Using r2SCAN in the unnamed code, the band gap, product of resistivity and mean free path, mean nearest-neighbour distance and Drude plasma energy were calculated for 6 crystals that contain tin, and the results are tabulated below.

| crystal | band gap (eV) | resistivity × mean free path (×10⁻¹⁶ Ω m²) | mean nearest-neighbour distance (Å) | Drude plasma energy (eV) |
|---|---|---|---|---|
| InAg2Sn (P4/mmm) | 0.000 | 9.49 | 3.10 | 8.49 |
| CuAuPd2Sn (P3m1) | 0.000 | 10.37 | 2.62 | 6.30 |
| SnP (rock salt) | 0.000 | 9.23 | 2.78 | 8.80 |
| CuAuSn2 (P-3m1) | 0.000 | 9.95 | 2.68 | 7.89 |
| Ag2AuSn (P-6m2) | 0.000 | 9.62 | 2.91 | 8.38 |
| AuSn (CsCl type) | 0.000 | 7.69 | 3.05 | 9.33 |

Of all the entries, InAg2Sn has the largest mean nearest-neighbour distance, at 3.10 Å. The smallest mean nearest-neighbour distance, 2.62 Å, is found for CuAuPd2Sn. Where the Drude plasma energy is higher, the mean nearest-neighbour distance is mostly larger too. Compare SnP with InAg2Sn: the Drude plasma energy is 8.80 eV against 8.49 eV, so higher for SnP, while the mean nearest-neighbour distance of SnP is smaller, 2.78 Å against 3.10 Å.